## Crystals of four elements: calculated Fermi velocities

For 7 crystals of four elements, the Fermi velocities were calculated with PW91 in FLEUR and are given in the table. All crystal structures had previously been relaxed using r2SCAN. Unlike the other columns, the mean atomic mass is not calculated but taken from the formula.

```
crystal	structure	mean atomic mass (u)	mean Fermi velocity (×10⁵ m/s)
CdGeCO	P3m1	53	3.023
SnGeSiC	Pmm2	58	7.972
VWCN	R3m	65	4.462
TaNbCN	P3m1	75	3.761
ScTaZnPt	P4mm	122	3.682
ZrTaZnPt	P4mm	133	3.703
LuTaZnPt	P4mm	154	3.682
```

- Of all entries, SnGeSiC has the highest Fermi velocity (7.972 ×10⁵ m/s) and CdGeCO the lowest Fermi velocity (3.023 ×10⁵ m/s).
- No clear trend links the Fermi velocity to the mean atomic mass here.
- Averaged over the 4 crystals that contain tantalum, the Fermi velocity is 3.707 ×10⁵ m/s. The remaining crystals average 5.152 ×10⁵ m/s.